The table lists the surface energy, mean nearest-neighbour distance, density of states near the Fermi level and work function of 8 films that contain ruthenium, calculated with PBE in the unnamed plane-wave code.

| crystal | crystal structure | film | surface energy (J/m²) | mean nearest-neighbour distance (Å) | DOS within 0.2 eV of the Fermi level (states/eV per atom) | work function (eV) |
|---|---|---|---|---|---|---|
| Ru3Mo(0001) | P6_3/mmc | 12.9 Å | 2.39 | 2.60 | 1.0 | 4.642 |
| CuAuPtRu(110) | Pmm2 | 4.5 Å | 1.37 | 2.60 | 1.2 | 5.184 |
| NiRu5(100) | Pmn2_1 | 8.1 Å | 3.07 | 2.54 | 1.5 | 4.482 |
| Al2CoRu(110) | Heusler | 8.3 Å | 2.28 | 2.51 | 0.9 | 4.736 |
| Al6CoNi3Ru2(010) | Cmmm | 12.5 Å | 1.80 | 2.48 | 0.4 | 4.851 |
| TiNbAl2Ru4(10-10) | R-3m | 3.8 Å | 2.65 | 2.47 | 1.0 | 4.228 |
| RuWO4(100) | Cmmm | 10.2 Å | 1.46 | 1.93 | 0.6 | 5.545 |
| LuRuB4(010) | Pbam | 5.7 Å | 2.93 | 1.92 | 0.4 | 4.403 |

- In most cases the density of states near the Fermi level is higher where the mean nearest-neighbour distance is larger.
- For Ru3Mo(0001) and NiRu5(100) the trend does not hold: Ru3Mo(0001) has the larger mean nearest-neighbour distance (2.60 Å, 2.54 Å for NiRu5(100)), and its density of states near the Fermi level of 1.0 states/eV per atom is lower than the 1.5 states/eV per atom of NiRu5(100).
- Despite similar mean nearest-neighbour distance (2.48 Å for Al6CoNi3Ru2(010), 2.47 Å for TiNbAl2Ru4(10-10)), the density of states near the Fermi level differs markedly: 0.4 states/eV per atom against 1.0 states/eV per atom.